For 7 crystals of space group P-62m that contain phosphorus, the density, formation energy and lattice parameter a were calculated with SevenNet-0 using SevenNet. The results are given in the table below. The mean atomic mass in the table was obtained from the chemical formula and was not a result of the calculations.

\begin{tabular}{lrrrr}
\hline
crystal & density (g/cm³) & formation energy (eV/atom) & a (Å) & mean atomic mass (u) \\
\hline
Hf2P & 11.909 & -0.962 & 7.18 & 129 \\
ZrMoP & 7.467 & -1.034 & 6.91 & 73 \\
Zr10Al3P3 & 5.705 & -0.745 & 8.05 & 68 \\
CaAgP & 4.885 & -0.756 & 7.08 & 60 \\
Ti2P & 4.755 & -1.148 & 6.64 & 42 \\
NaSrP & 3.063 & -0.794 & 7.71 & 47 \\
Ca2PH3O6 & 2.681 & -2.004 & 6.59 & 18 \\
\hline
\end{tabular}

Among these crystals, the lattice parameter a reached its maximum of 8.05 Å for Zr10Al3P3 and its minimum of 6.59 Å for Ca2PH3O6. When the crystals were compared pairwise, the one with the larger lattice parameter a usually also had the higher formation energy. The trend was broken by Hf2P and CaAgP: although the lattice parameter a was larger for Hf2P (7.18 Å) than for CaAgP (7.08 Å), the formation energy of Hf2P was lower, at -0.962 eV/atom against -0.756 eV/atom.